Table of defect formation energy and maximum shift of a host atom for point defects in crystals that contain germanium

For 16 point defects in crystals that contain germanium, the defect formation energy and maximum shift of a host atom were calculated with PET-OMat-S using UPET 0.3.1, and the results are collected below.

| crystal | crystal structure | defect | defect formation energy (eV) | max. shift of a host atom (Å) |
|---|---|---|---|---|
| Ge11Sn5 | Pmm2 | Sn vacancy (site 2 of 3), cell of 31 atoms | 1.97 | 2.44 |
| Ca3Al2Ge2 | Immm | Ge interstitial, cell of 36 atoms | 1.01 | 1.25 |
| Si5GeSn2 | R3m | Sn vacancy (site 3 of 4), cell of 47 atoms | 2.39 | 0.68 |
| SiGe2C3 | Cm | C vacancy (site 1 of 3), cell of 35 atoms | 1.88 | 0.33 |
| ZnGeAsP | R3m | P vacancy, cell of 27 atoms | 1.23 | 0.31 |
| SiGe | P2_1/m | Ge interstitial, +2% biaxial strain in the (001) plane, cell of 65 atoms | 3.31 | 0.17 |
| Ni2Pt2Si3Ge | Pm | Si vacancy (next to 4 Ni, 2 Pt and 2 Si), cell of 31 atoms | 1.41 | 0.15 |
| ZrTi3Si3Ge | Pm | Si vacancy (site 2 of 3), cell of 31 atoms | 2.05 | 0.14 |
| MgZnSiGeO6 | R3 | Ge-on-Mg antisite, cell of 40 atoms | 5.12 | 0.14 |
| Si5GeN8 | Pm | N vacancy (site 1 of 8), cell of 27 atoms | 4.61 | 0.10 |
| Si2GeN4 | Pm | Ge-on-Si antisite (site 2 of 4), cell of 28 atoms | 2.33 | 0.09 |
| SiGe5 | Cm | Li interstitial, +1.5% biaxial strain in the (11-20) plane, cell of 25 atoms | -0.13 | 0.09 |
| SiGeO4 | Pmmm | Ge-on-Si antisite (site 1 of 2), cell of 36 atoms | 2.84 | 0.08 |
| Si2Ge3SnN8 | Pm | N vacancy (site 5 of 8), cell of 27 atoms | 4.67 | 0.08 |
| SiGeSn2 | R3m | Si-on-Ge antisite, cell of 28 atoms | 0.26 | 0.07 |
| WSiGe | I4mm | W-on-Ge antisite, cell of 27 atoms | 1.82 | 0.03 |

Looking at the defect formation energy, the Li interstitial in SiGe5 is at the low end of the table with -0.13 eV and the Ge-on-Mg antisite in MgZnSiGeO6 at the high end with 5.12 eV. Sorting the crystals by maximum shift of a host atom does not bring any clear order into the defect formation energy. Splitting the table helps here: 3 crystals contain nitrogen, with a mean defect formation energy of 3.87 eV, against 1.94 eV for the others. The defects are neutral, and their energies are for atoms exchanged with the pure elements.